Below we give the minimum direct gaps for 12 crystals of three elements, as calculated with mBJ in VASP. The crystal structures come from a prior relaxation with r2SCAN. The mean atomic mass does not come from the calculations but follows directly from the formula.

| crystal | structure | minimum direct gap (eV) | mean atomic mass (u) |
|---|---|---|---|
| AlHO2 | Pmn2_1 | 7.758 | 15 |
| BeSiN2 | Pca2_1 | 6.260 | 16 |
| Sr2Cl2O | Cmmm | 4.956 | 52 |
| Mg2Zn3O5 | Imm2 | 3.208 | 32 |
| V2ZnO6 | C2/m | 2.715 | 29 |
| WMoO6 | P2_1 | 2.182 | 47 |
| ZnCS3 | R-3c | 1.918 | 35 |
| Sc3InN4 | P2_1/m | 1.841 | 38 |
| Sn2SeS3 | Imm2 | 1.466 | 69 |
| Mg3ZnTe4 | Cmmm | 0.958 | 81 |
| Ge6TeSe5 | C2/m | 0.266 | 80 |
| In3Sb2As | Imm2 | 0.216 | 110 |

AlHO2 has the largest minimum direct gap in the table (7.758 eV), and In3Sb2As has the smallest minimum direct gap (0.216 eV). The minimum direct gap and the mean atomic mass run in opposite directions: where the minimum direct gap is larger, the mean atomic mass is usually lower. The trend does not hold for Sr2Cl2O and ZnCS3. Although the minimum direct gap of Sr2Cl2O is larger (4.956 eV against 1.918 eV), its mean atomic mass is higher (52 u against 35 u). For the 5 entries that contain oxygen, the average minimum direct gap comes to 4.164 eV, while the remaining entries average 1.846 eV.